Crystals that contain cadmium: volume per atom, effective electron mass and elastic constant C11

The table below lists the volume per atom, effective electron mass and elastic constant C11 of 15 crystals that contain cadmium, calculated with PBEsol in GPAW 26.7.0. The mean atomic mass column does not come from the calculations but from the chemical formula.

| crystal | volume per atom (Å³) | mean atomic mass (u) | electron mass (mₑ) | C11 (GPa) |
|---|---|---|---|---|
| Cd3HgTe4 (P-43m) | 34.01 | 131 | 0.03 | 53.7 |
| Cd2TeSe (P-4m2) | 30.85 | 108 | 0.05 | 72.3 |
| AlCd2CuTe4 (I-42m) | 30.17 | 103 | 0.08 | 64.4 |
| MgZnCd2Te4 (P3m1) | 32.25 | 103 | 0.09 | 60.2 |
| LiAlCd2Te4 (I-42m) | 31.66 | 96 | 0.14 | 47.5 |
| Mg2ZnCdTe4 (P-4m2) | 32.02 | 92 | 0.12 | 64.5 |
| Cd2HgS3 (P3m1) | 24.94 | 87 | 0.05 | 89.6 |
| ZnCdSe2 (R3m) | 25.09 | 84 | 0.07 | 87.6 |
| ZnCdSe2 (P3m1) | 25.10 | 84 | 0.07 | 82.2 |
| BeCd2Se3 (I-4m2) | 23.91 | 78 | 0.11 | 90.7 |
| BeCd2Se3 (P3m1) | 24.17 | 78 | 0.10 | 77.5 |
| Zn3Cd3Se2S4 (P3m1) | 22.92 | 68 | 0.12 | 93.4 |
| Zn3CdSeS3 (P3m1) | 21.28 | 60 | 0.14 | 104.5 |
| BeCdSeS (R3m) | 20.57 | 58 | 0.18 | 100.0 |
| CdF2 (rutile) | 15.18 | 50 | 0.42 | 87.7 |

Looking down the columns, the crystals with the higher elastic constant C11 usually have the smaller volume per atom. Zn3Cd3Se2S4 and CdF2 go against this. The elastic constant C11 of Zn3Cd3Se2S4 is higher (93.4 GPa against 87.7 GPa), but its volume per atom is larger than that of CdF2 (22.92 Å³ against 15.18 Å³). The same happens with MgZnCd2Te4 and LiAlCd2Te4. Although MgZnCd2Te4 has a higher elastic constant C11 than LiAlCd2Te4 (60.2 GPa versus 47.5 GPa), it has a volume per atom of 32.25 Å³, which is larger than the 31.66 Å³ found for LiAlCd2Te4.